The table below lists the volume per atom, effective hole mass and density of 10 crystals that contain caesium, calculated with PBE+D3(BJ) in CP2K 2026.2. The mean atomic mass is not a result of the calculations. It follows directly from the chemical formula.

| crystal | structure | volume per atom (Å³) | hole mass (mₑ) | mean atomic mass (u) | density (g/cm³) |
|---|---|---|---|---|---|
| Cs5RbF6 | P-3m1 | 26.868 | 3.2 | 72.00 | 4.4 |
| CsO | Immm | 26.601 | 2.7 | 74.45 | 4.6 |
| CsIF2 | R-3m | 27.793 | 2.1 | 74.45 | 4.4 |
| Cs2LiAgCl4 | P4mm | 30.294 | 1.8 | 65.30 | 3.6 |
| CsRbMg2Cl6 | P-6m2 | 27.662 | 1.8 | 47.97 | 2.9 |
| CsPbIF2 | Pmmm | 31.411 | 1.8 | 101.00 | 5.3 |
| CsMgF3 | cubic perovskite | 15.125 | 1.4 | 42.84 | 4.7 |
| Cs3LiGe4 | Pnma | 34.878 | 0.7 | 87.02 | 4.1 |
| Cs2CdPbBr6 | Fm-3m | 37.852 | 0.6 | 106.49 | 4.7 |
| Cs2Pb2BrCl5 | I4/mmm | 37.264 | 0.2 | 93.74 | 4.2 |

Crystals with a larger effective hole mass tend to have a smaller volume per atom. An exception: CsIF2 has a larger effective hole mass than CsMgF3 (2.1 mₑ and 1.4 mₑ), but the volume per atom of CsIF2, 27.793 Å³, is larger than that of CsMgF3, 15.125 Å³.

The effective hole mass ranges from 0.2 mₑ for Cs2Pb2BrCl5 to 3.2 mₑ for Cs5RbF6. For the 3 entries that contain lead, the effective hole mass averages 0.9 mₑ. For all other entries it averages 2.0 mₑ. The calculations leave open whether each of these crystals can be made. Some exist only on paper.